Calculated volume per atom and density of states near the Fermi level of crystals of space group Amm2

The table lists the volume per atom and density of states near the Fermi level of 8 crystals of space group Amm2, calculated with PBEsol in VASP.

```
crystal       volume per atom (Å³)  DOS within 0.2 eV of the Fermi level (states/eV per atom)
Al2B2SbN3                    14.22                                                        0.2
YNiC2                        11.82                                                        0.3
Ta3Nb3Ga4                    16.36                                                        0.4
TiNbAl3NiRu4                 13.68                                                        0.4
ZrTaSi4                      15.46                                                        0.4
Ni3Pt2RuSi3                  12.28                                                        0.5
Y2Mg3Zn5                     19.98                                                        0.5
RhRu7                        13.33                                                        0.8
```

No crystal in the table exceeds the volume per atom of Y2Mg3Zn5, which is 19.98 Å³. None falls below that of YNiC2, which is 11.82 Å³. The data give no clear trend of volume per atom with density of states near the Fermi level.